Listed here are formation energy, mean nearest-neighbour distance and band gap for 20 crystals that contain aluminium. They were obtained from calculations with SIESTA at the AM05 level. The column of mean atomic mass is included for reference and is determined by composition alone.

| crystal | mean atomic mass (u) | formation energy (eV/atom) | mean nearest-neighbour distance (Å) | band gap (eV) |
|---|---|---|---|---|
| NbAlO4 (I-4m2) | 30.65 | -2.832 | 1.9374 | 1.68 |
| Mg4Al6SO12 (I-43m) | 21.01 | -2.774 | 1.8480 | 4.13 |
| AlGaO3 (Cm) | 28.94 | -2.395 | 1.8355 | 2.96 |
| AlGa2InO6 (R3) | 37.72 | -2.041 | 1.9473 | 2.42 |
| AlN (rock salt) | 20.49 | -1.435 | 2.0270 | 4.45 |
| Al5AgS8 (F-43m) | 35.66 | -0.940 | 2.3549 | 1.26 |
| ZrAlPd (Imma) | 74.88 | -0.742 | 2.7274 | 0.00 |
| Al2PN (P3m1) | 24.74 | -0.667 | 2.0327 | 0.00 |
| Al2CoNi (Heusler) | 42.90 | -0.625 | 2.4674 | 0.00 |
| AlB6P3N4 (Cm) | 17.20 | -0.624 | 1.7101 | 0.00 |
| LaAl3Au (I4mm) | 83.37 | -0.624 | 2.6679 | 0.00 |
| Al4Ni3Ag (P4/mmm) | 48.98 | -0.478 | 2.5005 | 0.00 |
| Ti4Al7Co (Imm2) | 36.61 | -0.412 | 2.6975 | 0.00 |
| CaAl2Ge2 (P-3m1) | 47.86 | -0.384 | 2.6368 | 0.00 |
| VAl3 (I4/mmm) | 32.97 | -0.296 | 2.6441 | 0.00 |
| AlCd2CuTe4 (I-42m) | 103.22 | -0.248 | 2.6502 | 0.91 |
| Al2GaInTe4 (I222) | 93.61 | -0.190 | 2.8265 | 0.00 |
| CaAl2Ga2 (P-3m1) | 46.70 | -0.149 | 2.6867 | 0.00 |
| AlGaInSb3 (P3m1) | 96.13 | -0.104 | 2.6962 | 0.00 |
| AlGaH6 (Imma) | 12.84 | 0.105 | 1.7524 | 0.89 |

The mean nearest-neighbour distance ranges from 1.7101 Å for AlB6P3N4 to 2.8265 Å for Al2GaInTe4. There is a tendency for the mean atomic mass to be higher in crystals whose mean nearest-neighbour distance is larger, with some exceptions. A counterexample is Ti4Al7Co against Al4Ni3Ag: its mean nearest-neighbour distance is larger (2.6975 Å against 2.5005 Å), but its mean atomic mass of 36.61 u is lower than the 48.98 u of Al4Ni3Ag. A similar mean nearest-neighbour distance does not imply a similar mean atomic mass: AlCd2CuTe4 and CaAl2Ga2 have mean nearest-neighbour distances of 2.6502 Å and 2.6867 Å, but mean atomic masses of 103.22 u and 46.70 u.